Electron affinity and band gap for a set of films that contain arsenic

For 6 films that contain arsenic, the electron affinity and band gap were calculated with PBEsol using SIESTA 5.4.2. The results are given below. All structures were relaxed with r2SCAN before these calculations.

```json
[
  {"crystal": "In3AsP2(11-20)", "crystal structure": "P3m1", "film": "4.2 Å", "electron affinity (eV)": 3.438, "band gap (eV)": 1.80},
  {"crystal": "AlGaInAs3(11-20)", "crystal structure": "P3m1", "film": "8.3 Å", "electron affinity (eV)": 3.898, "band gap (eV)": 1.19},
  {"crystal": "Al4Sb3As(11-20)", "crystal structure": "R3m", "film": "8.5 Å", "electron affinity (eV)": 4.020, "band gap (eV)": 0.85},
  {"crystal": "GaInAsN(11-20)", "crystal structure": "P3m1", "film": "5.6 Å", "electron affinity (eV)": 4.608, "band gap (eV)": 0.50},
  {"crystal": "AlGaAsP(010)", "crystal structure": "Cm", "film": "5.9 Å", "electron affinity (eV)": 4.901, "band gap (eV)": 0.39},
  {"crystal": "AlGa2As3(010)", "crystal structure": "Imm2", "film": "6.0 Å", "electron affinity (eV)": 4.939, "band gap (eV)": 0.30}
]
```

At 4.939 eV, the electron affinity of AlGa2As3(010) is the largest in the set. That of In3AsP2(11-20), 3.438 eV, is the smallest. Arranging the table by ascending band gap arranges it by descending electron affinity, with no crystal out of place. The 3 crystals that contain indium have a mean electron affinity of 3.981 eV, the others one of 4.620 eV.